Computed effective electron mass and band gap of crystals of three elements

We calculated the effective electron mass and band gap of 11 crystals of three elements with PBEsol+U. The calculations were run in VASP, and the results are collected in the table below. All structures were first relaxed with PBEsol. Only then were the listed properties calculated, with a different method. The mean atomic mass listed here follows from the formula alone and is not an output of the calculations.

```
crystal                    electron mass (mₑ)  mean atomic mass (u)  band gap (eV)
Cu2AuCl3 (Cmc2_1)                         0.3                 71.74          0.720
SrTiO3 (cubic perovskite)                 0.6                 36.70          2.382
Zn5Te3Se2 (R3m)                           0.1                 86.76          0.849
TaCuO3 (R-3c)                             0.6                 58.50          1.232
TiHgO3 (Imma)                             0.4                 59.29          1.265
CdTiO3 (Imma)                             0.4                 41.65          2.356
MnZnS2 (Cm)                               0.3                 46.11          2.235
HfGeO4 (P-4m2)                            0.2                 52.52          1.015
Zn7Se2S5 (I-4m2)                          0.2                 55.42          2.150
MgTiO3 (Imma)                             0.9                 24.03          2.530
ZrGeO4 (P2/c)                             1.6                 37.98          3.395
```

The largest band gap in the table belongs to ZrGeO4 (3.395 eV). The smallest band gap belongs to Cu2AuCl3 (0.720 eV). As a rule, crystals with a higher mean atomic mass have a smaller band gap, though the tendency is not strict. One exception is TiHgO3. Its mean atomic mass is higher than that of HfGeO4 (59.29 u against 52.52 u), yet its band gap is larger (1.265 eV against 1.015 eV).